This table gives the densities of states near the Fermi level of 14 crystals that contain carbon as calculated with revPBE in SIESTA 5.4.2. All calculations start from structures that were relaxed earlier with PBE. The column of mean atomic mass comes from the formula, not from the calculations.

```
crystal            DOS within 0.2 eV of the Fermi level (states/eV per atom)  mean atomic mass (u)
Hf3CN2 (Immm)                                                          0.254                  95.9
TiTa2C3 (P-3m1)                                                        0.307                  74.3
TiTa2C3 (Immm)                                                         0.307                  74.3
Zr3CN2 (Immm)                                                          0.289                  52.3
Ta2VC3 (P-3m1)                                                         0.402                  74.8
Ti2Ta2NbC5 (R3m)                                                       0.307                  61.1
ZrZnAgC2 (I-4m2)                                                       0.423                  57.7
HfTi2C3 (P-3m1)                                                        0.148                  51.7
Sc2SeC (R-3m)                                                          0.081                  45.2
Nb2V2CN3 (Cm)                                                          0.463                  42.7
Nb3CN2 (Immm)                                                          0.431                  53.1
VSnBC (P3m1)                                                           0.555                  48.1
HfTi2CN2 (I4/mmm)                                                      0.378                  52.4
TaNbC2 (Pmma)                                                          0.427                  74.5
```

Between the mean atomic mass and the density of states near the Fermi level, no consistent trend can be seen here. Although HfTi2C3 (51.7 u) and HfTi2CN2 (52.4 u) hardly differ in mean atomic mass, the density of states near the Fermi level is 0.148 states/eV per atom for the first and 0.378 states/eV per atom for the second.